Results for point defects in crystals that contain sulfur: defect formation energy and outward shift of the neighbours

This table holds defect formation energy and outward shift of the neighbours of 11 point defects in crystals that contain sulfur, all worked out by calculation in UPET with PET-MAD-S 1.6+D3(BJ).

```
crystal,crystal structure,defect,defect formation energy (eV),mean outward shift of neighbours (Å)
PtSnS4,P2/m,"S-on-Pt antisite, −2.25% biaxial strain in the (001) plane, cell of 24 atoms",2.598,0.20
Sb2Te2S,P1,"Te-on-Sb antisite (site 3 of 6), cell of 30 atoms",0.888,0.14
W2Se3S,P3m1,"S-on-W antisite (next to 6 Se), cell of 24 atoms",4.476,0.09
GaCuSeS,I2_12_12_1,"S vacancy, cell of 31 atoms",3.170,0.08
SnSeS,C2,"Se-on-S antisite (site 1 of 2), cell of 24 atoms",0.236,0.02
MgSc2S4,spinel,"Sc-on-Mg antisite, cell of 28 atoms",-0.897,0.00
Mo2Se3S,P3m1,"S-on-Se antisite (site 1 of 3), cell of 24 atoms",-0.480,-0.02
Sn2SeS3,P3m1,"S-on-Se antisite (site 1 of 2), cell of 36 atoms",-0.329,-0.03
Ga2SeS,P3m1,"S-on-Se antisite (site 1 of 2), cell of 32 atoms",-0.348,-0.03
Mg2Zn3S5,R3m,"Zn-on-Mg antisite (site 2 of 2), cell of 30 atoms",1.300,-0.08
Zn6SeS5,P3m1,"S vacancy (site 2 of 5), cell of 35 atoms",4.251,-0.29
```

The S-on-Pt antisite in PtSnS4 has the largest outward shift of the neighbours in the table, at 0.20 Å, and the S vacancy in Zn6SeS5 the smallest, at -0.29 Å. The defect formation energy and the outward shift of the neighbours appear unrelated across this table.

All defects are taken as neutral, with energies referred to the pure elements as the source and sink of atoms.